# Summary of computed mean nearest-neighbour distance, transverse speed of sound and bulk modulus for crystals of space group P-3m1

Listed below are the mean nearest-neighbour distance, transverse speed of sound and bulk modulus of 12 crystals of space group P-3m1, each computed at the LDA level with Quantum ESPRESSO.

| crystal | mean nearest-neighbour distance (Å) | transverse speed of sound (km/s) | bulk modulus (GPa) |
|---|---|---|---|
| Ba3ZnCd2 | 3.47 | 1.660 | 28.33 |
| Ba3Zn2Cd | 3.42 | 1.722 | 28.52 |
| Sc3Au2Pt | 2.83 | 1.909 | 139.51 |
| MgPb2S3 | 2.77 | 2.284 | 70.14 |
| AlIn2As3 | 2.71 | 2.127 | 80.98 |
| Ti3RuOs2 | 2.62 | 3.287 | 270.57 |
| MgBe2As2 | 2.36 | 3.464 | 85.24 |
| MgBe2P2 | 2.27 | 4.991 | 97.52 |
| Hf2TaC3 | 2.25 | 4.009 | 297.05 |
| SrIn2H2 | 2.05 | 2.334 | 44.96 |
| ScInCu2O4 | 1.88 | 2.781 | 155.84 |
| MgBe2N2 | 1.83 | 7.627 | 204.71 |

With 7.627 km/s, MgBe2N2 showed the highest transverse speed of sound of all entries. At the other end, the transverse speed of sound of Ba3ZnCd2 was 1.660 km/s. A tendency was seen for the transverse speed of sound to be lower in crystals with a larger mean nearest-neighbour distance. The trend was broken by MgBe2As2 and SrIn2H2: although the mean nearest-neighbour distance was larger for MgBe2As2 (2.36 Å) than for SrIn2H2 (2.05 Å), the transverse speed of sound of MgBe2As2 was higher, at 3.464 km/s against 2.334 km/s.